**Calculated density and lattice parameter a, crystals of space group P3m1 that contain sulfur**

This entry records the density and lattice parameter a of 11 crystals of space group P3m1 that contain sulfur. The values came from LDA calculations run in CP2K 2026.2. Unlike the other columns, the mean atomic mass followed directly from the formula.

| crystal | density (g/cm³) | a (Å) | mean atomic mass (u) |
|---|---|---|---|
| ZrTiS4 | 3.77 | 3.469 | 45 |
| Al4Te2SeS | 3.77 | 3.835 | 59 |
| MgCdHgS3 | 5.03 | 4.085 | 72 |
| Ga4Te2SeS | 5.21 | 3.860 | 81 |
| Cd4TeSeS2 | 5.47 | 4.252 | 90 |
| In4Te2SeS | 5.61 | 4.098 | 103 |
| Zn2HgSeS2 | 6.06 | 3.930 | 79 |
| Cd2HgSeS2 | 6.16 | 4.166 | 95 |
| CdHg2Te2S | 7.24 | 4.425 | 133 |
| Hg6SeS5 | 7.88 | 4.151 | 120 |
| Hg3Se2S | 8.11 | 4.237 | 132 |

In most cases, a crystal with a larger lattice parameter a also showed a higher mean atomic mass. Cd4TeSeS2 and Hg6SeS5 were one exception. Although Cd4TeSeS2 had the larger lattice parameter a (4.252 Å, against 4.151 Å for Hg6SeS5), its mean atomic mass of 90 u was lower than the 120 u of Hg6SeS5. Although the lattice parameter a was almost equal for Cd4TeSeS2 and Hg3Se2S (4.252 Å, 4.237 Å), the mean atomic mass was 90 u for Cd4TeSeS2 and 132 u for Hg3Se2S.